### Calculated change in volume per atom and distance to the site's neighbours of point defects in crystals that contain arsenic

In the table below are the change in volume per atom and distance to the site's neighbours of 14 point defects in crystals that contain arsenic. These values were not taken from elsewhere but calculated by us with PBE in GPAW 26.7.0.

```
crystal     crystal structure                                                             defect  change in volume (%)  mean distance to neighbours (Å)
B6As                     R-3m                                                            8.33% C                 -0.81                            1.789
Ga3BAs4                 P-43m                                          S-doped, cell of 32 atoms                  0.23                            2.087
GaIn2As3                 P3m1                                         Si-doped, cell of 24 atoms                 -1.54                            2.447
Ga6BiAs5                   Cm                                         Zn-doped, cell of 36 atoms                 -0.43                            2.477
PdAs2                    Pa-3                                                            12.5% S                 -0.56                            2.499
RuAs2                    Pnnm                                         Ir-doped, cell of 24 atoms                  0.42                            2.509
AlInAsP                  P3m1                                         Si-doped, cell of 36 atoms                 -0.35                            2.512
Al2In2AsP3                R3m                                         Cd-doped, cell of 32 atoms                  1.20                            2.601
GaIn3As4                  R3m                                         Hg-doped, cell of 32 atoms                 -0.10                            2.651
AlTlAsP                  P3m1                                                           12.5% Sn                  1.11                            2.741
KMgAs                    Pmmn  Ag-doped, −3% biaxial strain in the (100) plane, cell of 24 atoms                 -0.56                            2.782
AlInAs2                 P-4m2  Pb-doped, +3% biaxial strain in the (001) plane, cell of 32 atoms                  1.86                            2.830
LiGaAsI                   R3m                                                           14.3% Cd                  2.93                            2.832
SbAs2Te3                 P3m1                                          I-doped, cell of 36 atoms                  1.18                            3.241
```

The largest change in volume per atom in the table belongs to LiGaAsI with 14.3% Cd (2.93 %), and the smallest to Si-doped GaIn2As3 (-1.54 %). In most cases, the crystals whose distance to the site's neighbours is larger are also those whose change in volume per atom is larger.

Against this trend, Ag-doped KMgAs combines a larger distance to the site's neighbours than Ir-doped RuAs2 (2.782 Å versus 2.509 Å) with a change in volume per atom that is smaller (-0.56 % versus 0.42 %). Ag-doped KMgAs and Pb-doped AlInAs2 have almost the same distance to the site's neighbours (2.782 Å and 2.830 Å), yet their change in volume per atom differs clearly, at -0.56 % and 1.86 %.